**Computed values for crystals that contain silicon: band gap, formation energy and effective electron mass**

Calculations with HSE06 in VASP gave the band gap, formation energy and effective electron mass of 15 crystals that contain silicon. The table below shows the results.

| crystal | structure | band gap (eV) | formation energy (eV/atom) | electron mass (mₑ) |
|---|---|---|---|---|
| ZnSiBiSb | I2_12_12_1 | 0.41 | 0.0750 | 0.022 |
| Ag2HgSiTe3Se | Cm | 0.87 | −0.2401 | 0.113 |
| CdAg2SiSe2S2 | C2 | 1.74 | −0.5094 | 0.182 |
| SiSnPb2O8 | Immm | 1.68 | −1.3988 | 0.191 |
| Cd4SiSnO8 | P2/m | 2.23 | −1.5248 | 0.220 |
| Cd4SiGeO8 | P2/m | 2.43 | −1.5361 | 0.226 |
| Be2SiSnSb3As | P1 | 0.63 | −0.0537 | 0.257 |
| Be2SiSnSbAs3 | P1 | 0.92 | −0.1870 | 0.282 |
| SiGe2SnO8 | Immm | 4.18 | −1.9300 | 0.293 |
| Be2SiSnAs4 | I-4 | 1.35 | −0.2776 | 0.294 |
| ZnSiAs2 | I-42d | 1.82 | −0.2900 | 0.335 |
| Si3N4 | P6_3/m | 5.81 | −1.2471 | 0.477 |
| Hf3Si3N8 | C2 | 2.94 | −1.3343 | 0.650 |
| La2MgSiO6 | R-3 | 5.60 | −3.3309 | 0.703 |
| Si3SnO8 | P3m1 | 5.22 | −2.4944 | 0.741 |

- Crystals with a larger effective electron mass mostly have a larger band gap as well.
- Be2SiSnSb3As goes against this tendency when set beside CdAg2SiSe2S2. Its effective electron mass is larger (0.257 mₑ against 0.182 mₑ). Its band gap is smaller (0.63 eV against 1.74 eV).
- Among these crystals, the effective electron mass is largest for Si3SnO8 and smallest for ZnSiBiSb. The values are 0.741 mₑ and 0.022 mₑ.